Using UPET at the PET-OMAD-S level, we obtained the elastic constant C13, heat capacity at 300 K and volume per atom of 17 crystals of space group I4/mcm, as listed below.

```
crystal  C13 (GPa)  isobaric heat capacity at 300 K (J/(K·mol of atoms))  volume per atom (Å³)
Ti2Fe           92                                                    24                14.401
Ta2Be          135                                                    22                14.455
KInSe2           9                                                    25                27.640
KAuF4           18                                                    22                17.240
InTlTe2         16                                                    26                31.540
Zr2Fe           78                                                    24                17.936
KInTe2           8                                                    25                33.274
Hf2Ge           82                                                    24                18.838
Al2Cu           76                                                    24                14.459
Ni2B           188                                                    21                 8.489
Ta2Co          146                                                    24                15.062
KHF2            14                                                    19                13.362
CsInSe2          6                                                    25                32.185
Ta2Si          142                                                    23                15.816
Hf2Si           81                                                    24                18.223
BaZrO3          89                                                    21                14.616
Mn2B           208                                                    20                 8.495
```

Mn2B shows the highest elastic constant C13 in the set, 208 GPa, and CsInSe2 the lowest, 6 GPa. A larger volume per atom mostly goes together with a lower elastic constant C13. Exceptions do occur. Hf2Ge has a larger volume per atom than KHF2 (18.838 Å³ against 13.362 Å³), yet its elastic constant C13 is higher (82 GPa against 14 GPa). The 4 crystals that contain indium have a mean elastic constant C13 of 10 GPa, compared with 104 GPa for the rest.